## Band gap and mean nearest-neighbour distance of sheets that contain yttrium

For 11 sheets that contain yttrium the band gap and mean nearest-neighbour distance were computed with r2SCAN, using VASP, and the results are listed below.

| crystal | band gap (eV) | mean nearest-neighbour distance (Å) |
|---|---|---|
| YCl3 | 5.646 | 2.6469 |
| YGe2SbS5 | 0.995 | 2.6786 |
| YSnSbS4 | 1.125 | 2.7466 |
| YCl | 0.000 | 2.7724 |
| Y3ICl2 | 0.000 | 2.8186 |
| Y3I2Cl | 0.000 | 2.8749 |
| YTeCl | 2.200 | 2.9036 |
| YSbTe2Se | 1.383 | 2.9403 |
| Y6I5Cl | 0.000 | 2.9979 |
| YTeI | 2.506 | 3.0563 |
| YI | 0.000 | 3.1181 |

I could not see any consistent connection between the band gaps and the mean nearest-neighbour distances in this set.